### Table of density of states near the Fermi level and Fermi velocity for crystals that contain copper

Listed are 9 crystals that contain copper with their density of states near the Fermi level and Fermi velocity, as calculated by PBE+D3(BJ) in Quantum ESPRESSO. Relaxation of the structures had been carried out beforehand with PBEsol. The mean atomic mass is not a result of the calculations but follows from the formula.

```
crystal,structure,DOS within 0.2 eV of the Fermi level (states/eV per atom),mean Fermi velocity (×10⁵ m/s),mean atomic mass (u)
ZnCu,CsCl type,0.244,13.52,64.46
ZnCu,R-3m,0.273,11.50,64.46
AlCuAg2,P4/mmm,0.285,11.00,76.57
Cu2AgAu,P3m1,0.297,10.80,107.98
GaCuTe2,P4/mmm,0.455,7.83,97.12
GaCuSe2,P4/mmm,0.403,7.57,72.80
GaCuS2,P4/mmm,0.372,7.05,49.35
ZnCuO2,P3m1,0.652,2.18,40.23
MgCuO2,R-3m,0.792,1.32,29.96
```

Values of the Fermi velocity range from 1.32 ×10⁵ m/s for MgCuO2 to 13.52 ×10⁵ m/s for ZnCu (CsCl type). On the whole, the density of states near the Fermi level is lower where the Fermi velocity is higher, although the tendency is not strict. The tendency does not hold for GaCuTe2 compared with GaCuS2. With Fermi velocity values of 7.83 ×10⁵ m/s and 7.05 ×10⁵ m/s, their densities of states near the Fermi level are 0.455 states/eV per atom and 0.372 states/eV per atom, so the density of states near the Fermi level of GaCuTe2 is higher.